# Calculated density and mean nearest-neighbour distance of crystals that contain sodium

Listed below are the calculated density and mean nearest-neighbour distance of 9 crystals that contain sodium. The calculations were done with PET-MAD-S 1.6 in UPET. The mean atomic mass in the table is not a result of the calculations. It follows directly from the chemical formula.

| crystal | structure | mean atomic mass (u) | density (g/cm³) | mean nearest-neighbour distance (Å) |
|---|---|---|---|---|
| NaN3 | R-3m | 16.3 | 1.9 | 1.5034 |
| BaNa2MgP2O8 | P-3 | 28.4 | 3.9 | 1.7848 |
| Na2PdH2 | I4/mmm | 30.9 | 3.7 | 1.9455 |
| NaMoO3 | cubic perovskite | 33.4 | 4.8 | 2.0923 |
| Na3LiS4 | P-6m2 | 25.5 | 2.0 | 2.4801 |
| K2Na2Pb2P3N | Fmm2 | 64.6 | 3.7 | 2.5924 |
| Na2AlInCl6 | P4/mmm | 40.0 | 2.4 | 2.6715 |
| NaCl | CsCl type | 29.2 | 2.4 | 2.9919 |
| CsNaSe | P4/nmm | 78.3 | 3.4 | 3.0034 |

- Looking down the table, one sees that the mean nearest-neighbour distance mostly follows the mean atomic mass: crystals with a higher mean atomic mass usually have a larger mean nearest-neighbour distance.
- A comparison of Na2PdH2 with Na3LiS4 runs against this tendency: Na2PdH2 has a higher mean atomic mass (30.9 u against 25.5 u), and yet its mean nearest-neighbour distance, 1.9455 Å, is smaller than the 2.4801 Å of Na3LiS4.
- At the two ends of the range in mean nearest-neighbour distance are CsNaSe, with 3.0034 Å, and NaN3, with 1.5034 Å.